This page collects calculated formation energies for 14 crystals of space group P2/m. The calculations used PBEsol as implemented in CP2K. The mean atomic mass is not a calculated result. It follows from the formula.

<table>
<tr><th>crystal</th><th>mean atomic mass (u)</th><th>formation energy (eV/atom)</th></tr>
<tr><td>NbVMo2O8</td><td>39</td><td>-2.202</td></tr>
<tr><td>BaSrAs4O12</td><td>40</td><td>-1.817</td></tr>
<tr><td>HfCrCuSe4</td><td>87</td><td>-0.762</td></tr>
<tr><td>Pb4TeSeS2</td><td>137</td><td>-0.554</td></tr>
<tr><td>NbVMo2Se8</td><td>81</td><td>-0.473</td></tr>
<tr><td>CoNiRu2Si8</td><td>45</td><td>-0.377</td></tr>
<tr><td>SrTiZn4Sb4</td><td>88</td><td>-0.177</td></tr>
<tr><td>CuAu3Sn4</td><td>141</td><td>-0.126</td></tr>
<tr><td>SrTaZn4Sb4</td><td>102</td><td>-0.058</td></tr>
<tr><td>In2Ag9Sn</td><td>110</td><td>-0.030</td></tr>
<tr><td>In2Ag9Sb</td><td>110</td><td>-0.020</td></tr>
<tr><td>In2Ag9Bi</td><td>117</td><td>-0.001</td></tr>
<tr><td>Nb3Ag</td><td>97</td><td>0.147</td></tr>
<tr><td>Ta3Ag</td><td>163</td><td>0.227</td></tr>
</table>

The formation energy mostly follows the mean atomic mass. A crystal whose mean atomic mass is higher usually also has a higher formation energy. Pb4TeSeS2 goes against this tendency. Its mean atomic mass is higher than that of Nb3Ag (137 u against 97 u), yet its formation energy is lower (-0.554 eV/atom against 0.147 eV/atom).

A further case is CuAu3Sn4 against In2Ag9Sb: mean atomic mass of 141 u for CuAu3Sn4 and 110 u for In2Ag9Sb, so CuAu3Sn4 has the higher mean atomic mass, whereas the formation energy of CuAu3Sn4 is lower (-0.126 eV/atom against -0.020 eV/atom). The mean formation energy is 0.065 eV/atom for the 5 crystals that contain silver and -0.727 eV/atom for all others.